Results for the minimum direct gap, mean nearest-neighbour distance and density of crystals that contain zirconium

Using VASP and BLYP, we determined the minimum direct gap, mean nearest-neighbour distance and density of 14 crystals that contain zirconium. The table summarizes these results. Values of the mean atomic mass were taken from the formula of each crystal rather than from the calculations.

| crystal | structure | minimum direct gap (eV) | mean nearest-neighbour distance (Å) | mean atomic mass (u) | density (g/cm³) |
|---|---|---|---|---|---|
| ZrSiO4 | F-43m | 4.876 | 1.696 | 31 | 2.10 |
| ZrSi2O6 | C222 | 5.186 | 1.674 | 27 | 2.53 |
| ZrSiC2 | R3m | 1.109 | 2.002 | 36 | 4.27 |
| MgZrN2 | P3m1 | 2.968 | 2.110 | 36 | 4.52 |
| SrCaZr2O6 | P4/mmm | 3.662 | 2.262 | 41 | 4.58 |
| Zr3Si3N8 | R-3m | 1.629 | 2.007 | 34 | 4.87 |
| BaSrZr2O6 | P4/mmm | 3.542 | 2.287 | 50 | 5.47 |
| BaZrO3 | cubic perovskite | 3.398 | 2.317 | 55 | 5.86 |
| ZrZnN2 | P3m1 | 2.501 | 2.079 | 46 | 5.90 |
| SrZr2PbO6 | P4/mmm | 3.037 | 2.279 | 57 | 6.34 |
| ZrCdN2 | P3m1 | 1.102 | 2.235 | 58 | 6.53 |
| Zr2HfO6 | I4/mmm | 3.517 | 2.229 | 51 | 7.39 |
| ZrHfO4 | Pmmn | 4.169 | 2.080 | 56 | 7.81 |
| Zr3Hf3N8 | R-3m | 1.029 | 2.154 | 66 | 7.85 |

Of the crystals listed, Zr3Hf3N8 had the highest density (7.85 g/cm³) and ZrSiO4 the lowest (2.10 g/cm³). Across the table, the density and the mean atomic mass mostly increased together. The tendency did not hold for Zr2HfO6 compared with SrZr2PbO6: with a higher density (7.39 g/cm³ against 6.34 g/cm³), Zr2HfO6 had a lower mean atomic mass, 51 u against 57 u. SrZr2PbO6 had heavier atoms than Zr2HfO6 but was nevertheless less dense. The reason was the volume per atom, which was 15.0 Å³ for SrZr2PbO6 and 11.4 Å³ for Zr2HfO6. Density being mean atomic mass over volume per atom, the larger volume outweighed the heavier atoms.

These results did not indicate whether all listed crystals are accessible in practice, and some of them have been described only on paper.